This file holds formation energy, refractive index and Debye temperature for 8 crystals that contain sodium. The values come from PBE calculations run in VASP. The mean atomic mass is given by the formula of each crystal. It is not a result of the calculations.

```
crystal,mean atomic mass (u),formation energy (eV/atom),long-wavelength refractive index,elastic Debye temperature (K)
NaNbO3 (R3c),32.8,-2.5480,2.268,453
NaLiNb2O4 (P-3m1),35.0,-2.3383,2.890,635
NaLiBrCl (R3m),36.3,-1.7143,1.703,241
KNaNbSbO6 (F-43m),37.3,-2.0439,2.180,671
NaAgCl2 (P4/mmm),50.4,-1.1438,1.926,206
NaZr2BiO6 (C2/m),51.0,-2.5226,2.030,319
Na3SbSe2S2 (Fmm2),51.6,-0.7483,2.286,173
Na3LiI4 (P-43m),72.9,-1.3223,1.646,89
```

The highest Debye temperature belongs to KNaNbSbO6 (671 K). The lowest Debye temperature belongs to Na3LiI4 (89 K). As a rule of thumb, a higher mean atomic mass comes with a lower Debye temperature in this table. Some crystals do not follow it.

The trend does not hold for KNaNbSbO6 and NaNbO3. Mean atomic mass: 37.3 u for KNaNbSbO6, 32.8 u for NaNbO3. Debye temperature: 671 K for KNaNbSbO6, 453 K for NaNbO3. So KNaNbSbO6 has the higher mean atomic mass, but its Debye temperature is higher. Mean Debye temperature: 586 K for the 3 crystals that contain niobium, 206 K for the others.